I run PBEsol calculations in the unnamed plane-wave code for 12 crystals of space group C2/c, and the table shows the resulting density, band gap and density of states near the Fermi level. The mean atomic mass is taken from the formula, not from the calculations.

```
crystal   density (g/cm³)  mean atomic mass (u)  band gap (eV)  DOS within 0.2 eV of the Fermi level (states/eV per atom)
AuSb4                 8.6                   137           0.00                                                      0.449
AuSn2Sb2              9.0                   136           0.00                                                      0.407
AuO                  11.1                   106           0.00                                                      0.255
Sr2InPd2              6.7                   101           0.00                                                      0.418
Sr2MgPd2              5.5                    82           0.00                                                      0.421
ScBiS2                5.5                    80           0.00                                                      0.134
SiSn                  5.1                    73           0.00                                                      0.271
CoCu3                 9.3                    62           0.00                                                      0.756
ScSbS2                4.2                    58           0.00                                                      0.163
AlCo2Cu               7.7                    52           0.00                                                      1.056
ScAsS2                3.6                    46           0.00                                                      0.201
ScPS2                 3.1                    35           0.00                                                      0.370
```

- Crystals with a higher mean atomic mass mostly have a higher density as well, though not without exception.
- Against this tendency, Sr2InPd2 has a higher mean atomic mass than CoCu3 (101 u against 62 u) and yet a lower density (6.7 g/cm³ against 9.3 g/cm³).
- Although Sr2InPd2 has heavier atoms than CoCu3, it is the less dense of the two. Its volume per atom is 24.8 Å³ compared with 11.1 Å³, and that outweighs the extra mass.
- Take ScPS2 3.1 g/cm³, ScAsS2 3.6 g/cm³, ScSbS2 4.2 g/cm³, ScBiS2 5.5 g/cm³: one element moves down its group, and each step raises the density.
- Averaged over the crystals that contain gold, 3 in all, the density is 9.6 g/cm³. For the rest it is 5.6 g/cm³.
- ScPS2 has the lowest density, 3.1 g/cm³, and AuO the highest, 11.1 g/cm³.